# Table of longitudinal speed of sound, maximum zone-centre phonon frequency without LO shift, elastic constant C33 and elastic constant C11 for crystals that contain gallium

This table gives calculated longitudinal speed of sound, maximum zone-centre phonon frequency without LO shift, elastic constant C33 and elastic constant C11 for 10 crystals that contain gallium. The method is PET-OMat-S, and the program is UPET.

\begin{tabular}{lrrrr}
\hline
crystal & longitudinal speed of sound (km/s) & max. phonon at Γ, no LO shift (cm⁻¹) & C33 (GPa) & C11 (GPa) \\
\hline
GaBO3 (R-3c) & 8.0 & 1206.5 & 248.7 & 400 \\
Al2Ga2Sb3As (R3m) & 4.4 & 321.5 & 104.4 & 96 \\
Hf6Ga2Re (P-62m) & 3.6 & 187.0 & 128.2 & 159 \\
GaInSbP (R3m) & 4.2 & 314.7 & 105.1 & 96 \\
Al4GaCo5 (P4/mmm) & 6.7 & 392.9 & 247.6 & 246 \\
Al4Ga3Sb5As2 (R3m) & 4.4 & 324.0 & 103.3 & 92 \\
Lu5Y2GaN8 (P4/mmm) & 5.9 & 564.1 & 330.4 & 324 \\
ScGaAu (P6\_3mc) & 4.0 & 241.6 & 98.7 & 187 \\
Ga2InBi3 (I-4m2) & 2.8 & 170.0 & 45.8 & 57 \\
AlGaNiRu (P4mm) & 5.8 & 332.7 & 280.5 & 247 \\
\hline
\end{tabular}

The highest elastic constant C11 belongs to GaBO3 (400 GPa), the lowest elastic constant C11 to Ga2InBi3 (57 GPa). Crystals with a higher elastic constant C33 mostly have a higher elastic constant C11 as well. GaInSbP and ScGaAu go against the tendency. With 105.1 GPa against 98.7 GPa, the elastic constant C33 of GaInSbP is higher, while its elastic constant C11, 96 GPa, is lower than that of ScGaAu, 187 GPa. For GaBO3 and Al4GaCo5, the elastic constants C33 almost match at 248.7 GPa and 247.6 GPa, yet the elastic constants C11 are clearly apart, 400 GPa against 246 GPa. Among the 3 crystals that contain antimony, the mean elastic constant C11 is 95 GPa. The other crystals give a mean of 231 GPa.